# Crystals of space group C222: effective electron mass, effective hole mass and volume per atom

This table contains 10 crystals of space group C222. Their effective electron mass, effective hole mass and volume per atom were computed with PBEsol in VASP.

```
crystal         electron mass (mₑ)  hole mass (mₑ)  volume per atom (Å³)
MgCdHgTe3                     0.06            0.16                 34.05
RbGa4Tl3Te4Se4                0.17            0.46                 28.17
Al6BiSbAs4                    0.10            0.17                 25.28
Al3SbAs2                      0.15            0.21                 24.93
Zn3Te2S                       0.11            0.23                 24.80
Al4GaInAs6                    0.08            0.18                 23.67
Al3AsP2                       0.30            0.30                 21.25
MgZn5O6                       0.18            0.52                 11.84
Y3AlGa4N8                     0.24            0.47                 11.41
ZnBe2H6                       0.54            1.12                  9.67
```

Crystals with a larger volume per atom tend to have a smaller effective hole mass. One departure is seen for RbGa4Tl3Te4Se4, whose volume per atom of 28.17 Å³ is larger than the 23.67 Å³ of Al4GaInAs6, while its effective hole mass of 0.46 mₑ is larger than the 0.18 mₑ of Al4GaInAs6.